The table lists 17 crystals that contain oxygen with their elastic constant C44 and transverse speed of sound, calculated with PBE in the unnamed code.

| crystal | C44 (GPa) | transverse speed of sound (km/s) |
|---|---|---|
| CsYWMoO8 (P3m1) | 9.7 | 1.767 |
| CsInWMoO8 (P3m1) | 11.1 | 1.795 |
| KBa4Sb3O (I4/mcm) | 17.8 | 1.849 |
| YCd4SbO4 (P4/mmm) | 29.6 | 1.995 |
| GeO2 (P3_121) | 33.2 | 2.534 |
| MnO (R-3m) | 34.1 | 2.860 |
| BaO (rock salt) | 35.6 | 2.448 |
| ZrHfTiGeO8 (I-4) | 36.7 | 2.843 |
| Cd2SnO4 (spinel) | 42.9 | 2.303 |
| MoO3 (ReO3 type) | 62.4 | 5.109 |
| ZnO (zinc blende) | 64.9 | 2.732 |
| OsO3 (ReO3 type) | 67.4 | 4.006 |
| TcO3 (ReO3 type) | 68.4 | 5.062 |
| CsSe2O6 (Fd-3m) | 77.6 | 3.952 |
| AlGa3O6 (R3) | 81.0 | 4.154 |
| MgSiO3 (R-3) | 91.5 | 5.640 |
| Rh2O3 (R-3c) | 146.1 | 3.581 |

The elastic constant C44 ranges from 9.7 GPa for CsYWMoO8 to 146.1 GPa for Rh2O3. The transverse speed of sound and the elastic constant C44 tend to increase together. An exception is MoO3: its transverse speed of sound is higher than that of Rh2O3 (5.109 km/s against 3.581 km/s), yet its elastic constant C44 is lower (62.4 GPa against 146.1 GPa). MnO and Cd2SnO4 likewise depart from the tendency. The transverse speed of sound of MnO is higher (2.860 km/s against 2.303 km/s), but its elastic constant C44, at 34.1 GPa, is lower than the 42.9 GPa of Cd2SnO4.